This entry covers 10 crystals of space group P6/mmm that contain nickel. Their volume per atom, formation energy and density come from PBEsol calculations run in VASP. The column for the mean atomic mass is taken from the formula rather than from the calculations.

\begin{tabular}{lrrrr}
\hline
crystal & volume per atom (Å³) & formation energy (eV/atom) & mean atomic mass (u) & density (g/cm³) \\
\hline
YNi3Rh2 & 14.4 & -0.2730 & 78.47 & 9.049 \\
CaHfNi10 & 12.6 & -0.1898 & 67.12 & 8.851 \\
InNi3Sn2 & 16.8 & -0.3064 & 88.05 & 8.708 \\
YNi5 & 13.0 & -0.3248 & 63.73 & 8.127 \\
FeNiGe2 & 13.8 & -0.2421 & 64.95 & 7.836 \\
SrNi5 & 13.8 & 0.0062 & 63.51 & 7.620 \\
KIn9Ni2 & 23.5 & -0.1502 & 99.16 & 7.005 \\
ZrNi6Si6 & 12.0 & -0.6664 & 47.07 & 6.499 \\
BaHfAl6Ni4 & 15.9 & -0.3607 & 59.37 & 6.199 \\
YAl3Ni2 & 15.5 & -0.6720 & 47.87 & 5.128 \\
\hline
\end{tabular}

- The highest density belongs to YNi3Rh2, and the lowest to YAl3Ni2.
- As a rule, the mean atomic mass and the density go up together here, though not in every case.
- KIn9Ni2 and CaHfNi10 go against this: KIn9Ni2 has a mean atomic mass of 99.16 u and CaHfNi10 one of 67.12 u, but the density is 7.005 g/cm³ for KIn9Ni2 and 8.851 g/cm³ for CaHfNi10, so that of KIn9Ni2 is lower.
- The atoms in KIn9Ni2 are spread over more space than those in CaHfNi10, with 23.5 Å³ per atom against 12.6 Å³. That is why KIn9Ni2 ends up less dense despite its heavier atoms, since density is mean atomic mass over volume per atom.